We calculated the band gaps of 9 crystals that contain indium with PBE, using ABINIT. The results are shown in the table below. The mean atomic mass is not a result of the calculations. It follows directly from the chemical formula.

```json
[
  {"crystal": "GaInSbP", "structure": "P3m1", "band gap (eV)": 0.00, "mean atomic mass (u)": 84.3},
  {"crystal": "Ga2In2SbAs2P", "structure": "C2", "band gap (eV)": 0.00, "mean atomic mass (u)": 84.0},
  {"crystal": "TiGaInAs3", "structure": "P3m1", "band gap (eV)": 0.00, "mean atomic mass (u)": 76.2},
  {"crystal": "AlInAsP", "structure": "P3m1", "band gap (eV)": 0.64, "mean atomic mass (u)": 61.9},
  {"crystal": "AlGaIn2P4", "structure": "P3m1", "band gap (eV)": 0.68, "mean atomic mass (u)": 56.3},
  {"crystal": "Ga2InN3", "structure": "P-3m1", "band gap (eV)": 0.29, "mean atomic mass (u)": 49.4},
  {"crystal": "Sc5In3N8", "structure": "Pmm2", "band gap (eV)": 0.98, "mean atomic mass (u)": 42.6},
  {"crystal": "Mg2In2O5", "structure": "C2/m", "band gap (eV)": 1.79, "mean atomic mass (u)": 39.8},
  {"crystal": "Al5InP6", "structure": "P31m", "band gap (eV)": 1.87, "mean atomic mass (u)": 36.3}
]
```

Comparing any two crystals in the table, the one with the higher mean atomic mass will usually have the smaller band gap. This is a general pattern rather than a rule without exceptions. We can see an exception when we compare AlInAsP with Ga2InN3. AlInAsP has the higher mean atomic mass (61.9 u against 49.4 u), and yet its band gap of 0.64 eV is larger than the 0.29 eV of Ga2InN3. If we pick out the 5 crystals that contain gallium, their mean band gap comes to 0.19 eV. The others have a mean band gap of 1.32 eV.